This table holds volume per atom, elastic constant C13 and elastic constant C33 for 13 crystals that contain phosphorus. The calculations used SevenNet-0 as implemented in SevenNet 0.13.0.

| crystal | volume per atom (Å³) | C13 (GPa) | C33 (GPa) |
|---|---|---|---|
| LaY4P5 (R-3m) | 23.763 | 62 | 124 |
| Al3As2P (I-4m2) | 22.548 | 60 | 109 |
| Al2Ga4As3P3 (P-4m2) | 22.152 | 57 | 112 |
| CdSiP2 (I-42d) | 21.675 | 58 | 80 |
| Zr10Al3P3 (P-62m) | 19.759 | 69 | 127 |
| Al4AsP3 (R-3m) | 16.696 | 81 | 180 |
| TaNbMoP3 (R3) | 15.532 | 173 | 375 |
| Hf2PC (P-3m1) | 15.265 | 129 | 294 |
| CaMnFeP2 (I-4m2) | 14.722 | 59 | 63 |
| LaGdP2O8 (I-4m2) | 13.389 | 86 | 302 |
| B2AsP (P-4m2) | 12.835 | 119 | 192 |
| Li2MgPbP2O8 (P-3) | 11.204 | 53 | 129 |
| Li2NbPO6 (R3) | 9.995 | 9 | 98 |

There is no clear trend between elastic constant C33 and volume per atom among these crystals. Of the crystals, 3 contain oxygen. Their mean volume per atom is 11.529 Å³, against 18.495 Å³ for the others.